**Computed density and formation energy for crystals of four elements**

Listed below are the density and formation energy of 14 crystals of four elements, as calculated in VASP with PBEsol.

| crystal | density (g/cm³) | formation energy (eV/atom) |
|---|---|---|
| MnFeCo3Pd3 (P2/m) | 10.054 | 0.033 |
| Zr2Ge2SnC (I-4m2) | 5.458 | 0.029 |
| GaIn4BAs6 (Cm) | 5.585 | −0.046 |
| MnCrNi2As2 (Pm) | 8.072 | −0.169 |
| Al6CoCu4Ir (P2/m) | 6.824 | −0.280 |
| Al8CoCu2Rh (P422) | 4.856 | −0.372 |
| Fe2Co6NiSi3 (I4/mmm) | 7.985 | −0.397 |
| Sr6SeCN2 (P4/mmm) | 4.312 | −0.402 |
| PdPt5SiGe2 (Amm2) | 15.619 | −0.535 |
| Al3NiPtRu (C2/m) | 9.232 | −0.802 |
| Ta4WMo3N8 (C2/m) | 13.265 | −0.893 |
| Ta3VW2N6 (Pmm2) | 14.292 | −1.034 |
| CsTlSn2Cl6 (P4/mmm) | 3.980 | −1.219 |
| ZrHfSiO6 (P3m1) | 7.415 | −2.934 |

The formation energy ranges from −2.934 eV/atom for ZrHfSiO6 to 0.033 eV/atom for MnFeCo3Pd3. For the crystals considered here, the formation energy and the density vary largely independently of each other. The mean formation energy is −1.289 eV/atom for the 3 crystals that contain silicon and −0.469 eV/atom for those that do not.